Calculated band gap and effective hole mass of crystals that contain sulfur

The following table gives calculated band gap and effective hole mass for 11 crystals that contain sulfur. The calculations used r2SCAN+D4 as implemented in the unnamed code. A relaxation with r2SCAN preceded these calculations and supplied the crystal structures.

```
crystal	structure	band gap (eV)	hole mass (mₑ)
AlGaAg2S4	I-4	2.043	0.76
CuAg2SeC3S2N3	Cm	2.254	0.72
CuAg2Se2C3SN3	Cm	2.158	0.67
Mg4ZnHgSe2S4	Cm	2.018	0.62
Mg5HgSe2S4	Cm	2.068	0.62
Li2In2SeS3	C2	2.499	0.62
Mg3Zn2HgSe2S4	Cm	1.793	0.54
AlGaAu2S4	I-4	0.837	0.47
Zn2SeS	R3m	2.059	0.36
GaInS3	C2/m	0.715	0.32
Cd2SeS	R3m	1.176	0.31
```

Crystals with a larger band gap generally have a larger effective hole mass as well. Li2In2SeS3 has a larger band gap than AlGaAg2S4 (2.499 eV against 2.043 eV), yet its effective hole mass is smaller, at 0.62 mₑ against 0.76 mₑ.

Likewise, Zn2SeS and Mg4ZnHgSe2S4 do not follow the pattern. With 2.059 eV, Zn2SeS has the larger band gap of the two, compared with 2.018 eV for Mg4ZnHgSe2S4, yet the effective hole mass of Zn2SeS (0.36 mₑ) is smaller than that of Mg4ZnHgSe2S4 (0.62 mₑ). A mean effective hole mass of 0.72 mₑ applies to the 3 crystals that contain silver, while the rest average 0.48 mₑ. Such calculations leave open whether each of these crystals can be synthesized. Some of them have been described only theoretically.